**A computational survey of volume per atom, band gap and density in crystals that contain nitrogen**

For 9 crystals that contain nitrogen, the volume per atom, band gap and density were determined by calculation. The method was PW91 and the code was ABINIT 10.8.3.

```
crystal    structure  volume per atom (Å³)  band gap (eV)  density (g/cm³)
WN          wurtzite                 11.89           0.00           13.813
WN         rock salt                 10.35           0.00           15.874
InN        rock salt                 13.06           0.00            8.187
WN           WC type                 10.37           0.00           15.841
Sc2AlN3         Immm                 10.56           0.53            4.166
AlIn2N3         Immm                 11.57           0.69            7.145
Al2GaInN4       P3m1                 12.21           1.09            5.006
ScAl2GaN4       P3m1                 11.88           2.83            3.926
BN          wurtzite                  5.96           5.25            3.459
```

On the whole, the data show an inverse tendency, with a lower density mostly found alongside a larger band gap. One exception is AlIn2N3 relative to Sc2AlN3. The band gap is 0.69 eV for AlIn2N3 and 0.53 eV for Sc2AlN3, but the density of AlIn2N3, 7.145 g/cm³, is higher than the 4.166 g/cm³ of Sc2AlN3. The 3 crystals that contain tungsten have a mean band gap of 0.00 eV, compared with 1.73 eV for the remainder.